We calculated the formation energy, density and volume per atom of 11 crystals that contain aluminium with PBEsol, using the unnamed code, and the results are collected in the table. The column for mean atomic mass is determined by the formula alone, not by the calculations.

```
crystal      structure  formation energy (eV/atom)  density (g/cm³)  mean atomic mass (u)  volume per atom (Å³)
LaAl6            Pm-3m                        0.61             2.29                    43                31.227
AlGa2InSb4         R3m                       −0.09             5.28                    96                30.188
Al2Co9Ge        P4/mmm                       −0.15             8.29                    55                10.964
Al2GaInTe4        I222                       −0.20             5.67                    94                27.398
AlAgSe2             Pm                       −0.22             5.49                    73                22.158
AlGa3In2As6         C2                       −0.28             5.18                    76                24.430
Al2In2AsP3        Amm2                       −0.36             4.01                    56                23.356
Zr3Al3Cu2Rh      P-62m                       −0.60             6.55                    65                16.465
AlGaCu2S4        I-42m                       −0.72             4.03                    44                18.137
Mg2AlInO5     P6_3/mmc                       −2.51             4.38                    30                11.384
ScAl2GaO6           Cm                       −2.82             4.44                    26                 9.903
```

There is a tendency here: where the volume per atom is larger, the formation energy is mostly higher as well. One exception is Al2In2AsP3 compared with Al2Co9Ge. Although the volume per atom of Al2In2AsP3 is larger, at 23.356 Å³ against 10.964 Å³, its formation energy of −0.36 eV/atom is lower than the −0.15 eV/atom of Al2Co9Ge. The volume per atom spans from 9.903 Å³ for ScAl2GaO6 up to 31.227 Å³ for LaAl6.